**Crystals of three elements and their calculated band gaps**

The entries in the table are the band gaps of 9 crystals of three elements, computed with PBE+D3 in GPAW 26.7.0. The crystal structures used here had been relaxed beforehand with PBEsol. Unlike the other columns, the mean atomic mass needs no calculation. It is fixed by the formula alone.

| crystal | structure | mean atomic mass (u) | band gap (eV) |
|---|---|---|---|
| Au3IBr2 | I4/mmm | 146.3 | 0.0 |
| Al2BiP | R3m | 73.5 | 0.0 |
| Al5Sb4P | Imm2 | 65.3 | 0.7 |
| AlIn3P4 | R3m | 61.9 | 1.1 |
| Al2SbP | R3m | 51.7 | 0.5 |
| MgSiAs2 | I-42d | 50.6 | 1.2 |
| Cu4SnP10 | R3m | 45.5 | 0.2 |
| Al2AsP | R3m | 40.0 | 1.4 |
| Al3AsP2 | P3m1 | 36.3 | 1.3 |

Only one element differs between the members of the series Al2AsP 1.4 eV, Al2SbP 0.5 eV, Al2BiP 0.0 eV, moving down a group, and the band gap decreases throughout. As a rule, though not always, a crystal with a higher mean atomic mass has a smaller band gap.

The trend does not hold for AlIn3P4 and Cu4SnP10. With 61.9 u, AlIn3P4 has the higher mean atomic mass (against 45.5 u for Cu4SnP10), but its band gap is larger: 1.1 eV against 0.2 eV. Taking the 3 crystals that contain arsenic as one group and the rest as another, the mean band gap comes to 1.3 eV and 0.4 eV.